Computed Young's modulus, elastic constant C44 and mean nearest-neighbour distance of crystals that contain aluminium

We calculated the Young's modulus, elastic constant C44 and mean nearest-neighbour distance of 10 crystals that contain aluminium with MACE-MPA-0+D3(BJ). The runs were done in MACE. The table below collects the results.

| crystal | Young's modulus (GPa) | C44 (GPa) | mean nearest-neighbour distance (Å) |
|---|---|---|---|
| Al4AsP3O16 (I-4) | 45 | 16 | 1.608 |
| AlInS3 (R32) | 87 | 28 | 2.441 |
| Al5SbAs2P2 (R3m) | 91 | 31 | 2.409 |
| Zn2AlGaIn2O8 (R3m) | 152 | 56 | 1.977 |
| YAl3O6 (R-3) | 240 | 65 | 1.897 |
| Sc4Al2GaInO12 (R3) | 229 | 88 | 1.961 |
| AlSiCN (P3m1) | 331 | 102 | 1.846 |
| Lu2ScAlO6 (P-6m2) | 202 | 108 | 1.997 |
| YScAl2O6 (P-3m1) | 228 | 140 | 1.924 |
| AlN (zinc blende) | 299 | 172 | 1.896 |

AlN has the highest elastic constant C44 in the table, at 172 GPa. Al4AsP3O16 has the lowest, at 16 GPa. In most cases, the crystals with a higher Young's modulus also have a higher elastic constant C44. The trend does not hold for YAl3O6 and Lu2ScAlO6. YAl3O6 has a Young's modulus of 240 GPa, which is higher than the 202 GPa of Lu2ScAlO6. Its elastic constant C44 of 65 GPa is still lower than the 108 GPa of Lu2ScAlO6. Averaged over the 3 crystals that contain scandium, the elastic constant C44 is 112 GPa. The other crystals give a mean of 67 GPa.